Calculated elastic constant C13, elastic constant C44 and band gap of crystals that contain yttrium

The table below lists the elastic constant C13, elastic constant C44 and band gap of 6 crystals that contain yttrium. All values were calculated with r2SCAN in the unnamed plane-wave code.

| crystal | C13 (GPa) | C44 (GPa) | band gap (eV) |
|---|---|---|---|
| YGa2InO6 (P-3m1) | 149 | 106.9 | 2.56 |
| YAlN2 (P-6m2) | 89 | 125.9 | 0.84 |
| YAl2N3 (P-3m1) | 86 | 132.9 | 0.97 |
| LaY4N5 (R-3m) | 84 | 110.7 | 0.54 |
| YAg2B2C (I4/mmm) | 83 | 34.0 | 0.00 |
| Y3Sc2InP6 (P3m1) | 58 | 50.4 | 0.00 |

The band gap and the elastic constant C13 tend to go together in this table: a larger band gap usually comes with a higher elastic constant C13. YAl2N3 and YAlN2 go against this trend. YAl2N3 has the larger band gap of the two (0.97 eV against 0.84 eV), yet its elastic constant C13 (86 GPa) is lower than that of YAlN2 (89 GPa).